Point defects in crystals that contain vanadium, calculated density of states near the Fermi level and maximum atomic spin moment

Below are density of states near the Fermi level and maximum atomic spin moment of 8 point defects in crystals that contain vanadium. All values were calculated with LDA in CP2K 2026.2. All structures had been relaxed with PBE before these calculations.

| crystal | crystal structure | defect | DOS within 0.4 eV of the Fermi level (states/eV per atom) | max. spin moment of an atom (μB) |
|---|---|---|---|---|
| TiVO4 | Cmmm | Ti vacancy, +1% biaxial strain in the (001) plane, cell of 23 atoms | 0.07 | 0.000 |
| VSi3C4 | P3m1 | N-doped, cell of 32 atoms | 0.27 | 0.000 |
| V2Si3C5 | P3m1 | C-on-Si antisite (site 3 of 3), cell of 40 atoms | 0.41 | 0.000 |
| VSiC2 | P3m1 | Al-doped, cell of 36 atoms | 0.54 | 0.536 |
| V4GeS8 | F-43m | S vacancy (4-fold site), cell of 25 atoms | 0.57 | 1.068 |
| ScV2BrN2 | P-6m2 | P-doped, cell of 24 atoms | 0.72 | 0.000 |
| V2MnFe | P4/mmm | 25% Cr | 0.79 | 0.547 |
| VNiSi | P-62m | 16.7% Sb | 1.00 | 0.688 |

A higher density of states near the Fermi level generally goes with a larger maximum atomic spin moment here, though not in every case. One exception: the density of states near the Fermi level of P-doped ScV2BrN2 is higher than that of Al-doped VSiC2, 0.72 states/eV per atom against 0.54 states/eV per atom, yet its maximum atomic spin moment, 0.000 μB, is smaller than 0.536 μB.